For 7 crystals of space group P3m1, the densities of states near the Fermi level were calculated with PW91 in ABINIT 10.8.3. The results are given below. The crystal structures were relaxed with PBEsol before these calculations. The mean atomic mass is computed from the formula and is not an output of the calculations.

```
crystal,DOS within 0.2 eV of the Fermi level (states/eV per atom),mean atomic mass (u)
ZrSi2Ge2C,0.47,50.8
NbSi2Ge2C,0.40,51.1
ZrHfTiN3,0.34,59.9
Si2Ge2SnC,0.28,55.4
Si3GeC2,0.21,30.2
Ga2AsN,0.14,57.1
Ga2PN,0.08,46.1
```

Sorting by mean atomic mass does not produce any recognizable order in the density of states near the Fermi level. A mean density of states near the Fermi level of 0.34 states/eV per atom is found for the 4 crystals that contain germanium. The other crystals average 0.19 states/eV per atom.